### Calculated electron affinity, band gap and ionisation energy for films that contain nitrogen

For 8 films that contain nitrogen the calculated electron affinity, band gap and ionisation energy are given below. The calculations used HSE06 and were run in the unnamed plane-wave code. The crystal structures had been relaxed with PBE before these calculations.

```
crystal,crystal structure,film,electron affinity (eV),band gap (eV),ionisation energy (eV)
Sc3GaN4(100),I4/mmm,6.7 Å,2.256,2.2,4.418
Y2Sc2InN5(100),C2/m,19.2 Å,2.859,0.3,3.112
YSc4N5(100),C2/m,9.4 Å,2.905,1.3,4.249
ScInN2(110),P4/mmm,4.6 Å,3.499,0.6,4.134
YScInN3(11-20),P3m1,6.7 Å,2.508,1.8,4.306
Lu2YN3(010),Immm,9.6 Å,2.528,1.1,3.654
InN(10-10),wurtzite,6.2 Å,4.386,1.3,5.702
Al5P3N2(11-20),R3m,3.6 Å,3.291,2.8,6.081
```

The band gap is largest for Al5P3N2(11-20), with 2.8 eV, and smallest for Y2Sc2InN5(100), with 0.3 eV. There is a tendency for band gap and ionisation energy to go up together, with some exceptions. The tendency does not hold for YScInN3(11-20) and InN(10-10). Although YScInN3(11-20) has the larger band gap, 1.8 eV compared with 1.3 eV, its ionisation energy of 4.306 eV is lower than the 5.702 eV of InN(10-10). Averaged over the 4 crystals that contain indium, the band gap is 1.0 eV. For the rest it is 1.9 eV.